The table below lists the lattice parameter a and Fermi velocity of 14 crystals of the CsCl type, calculated with vdW-DF-C09 in SIESTA.

| crystal | a (Å) | mean Fermi velocity (×10⁵ m/s) |
|---|---|---|
| CoPt | 2.9818 | 2.253 |
| TiRh | 3.0790 | 3.568 |
| TiPd | 3.1344 | 3.688 |
| InRh | 3.2125 | 3.990 |
| RhW | 3.1079 | 4.055 |
| AlIr | 3.0038 | 4.417 |
| ScAg | 3.3737 | 4.536 |
| LaAg | 3.7190 | 4.806 |
| LaCu | 3.5513 | 4.827 |
| LaAu | 3.6828 | 6.069 |
| WMo | 3.1512 | 6.444 |
| InAg | 3.4410 | 12.081 |
| AgSn | 3.5099 | 12.240 |
| CdAg | 3.3082 | 14.846 |

In most cases, the crystals whose lattice parameter a is larger are also those whose Fermi velocity is higher. Not every pair fits. Take LaAg (lattice parameter a 3.7190 Å, Fermi velocity 4.806 ×10⁵ m/s) and CdAg (lattice parameter a 3.3082 Å, Fermi velocity 14.846 ×10⁵ m/s): LaAg has the larger lattice parameter a, yet its Fermi velocity is lower. With 3.7190 Å, the lattice parameter a of LaAg is the largest in this table. The lattice parameter a of CoPt, 2.9818 Å, is the smallest.